For 17 crystals of space group P3m1, net spin moments per atom were calculated with LDA, using SIESTA 5.4.2. The crystal structures were relaxed beforehand with PBEsol. The mean atomic mass is not a calculated result. It follows from the formula.

| crystal | net moment per atom (μB) | mean atomic mass (u) |
|---|---|---|
| Zn5NiO6 | 0.166 | 40.1 |
| GaCuO2 | 0.000 | 41.3 |
| ZnCoSO | 0.733 | 43.1 |
| VGaGeC | 0.189 | 51.3 |
| TiNbAl2Co8 | 0.267 | 55.5 |
| FeNiPBr | 0.065 | 56.4 |
| FeCo2Ni | 1.502 | 58.1 |
| Co2Ni3Pd | 0.923 | 66.7 |
| Mn6TeSe4S | 2.431 | 67.1 |
| FeNiAsBr | 0.499 | 67.3 |
| Ti3Ta3C4 | 0.000 | 73.4 |
| CoNiPd | 0.908 | 74.7 |
| Al2CoPt | 0.264 | 77.0 |
| FeNiSbBr | 0.513 | 79.1 |
| Mn3Ni2PtSb3 | 1.333 | 93.6 |
| Co2Cu2PtIr | 0.596 | 105.4 |
| Co3Pt4Sn4 | 0.014 | 130.2 |

No clear trend links the mean atomic mass to the net spin moment per atom in these crystals.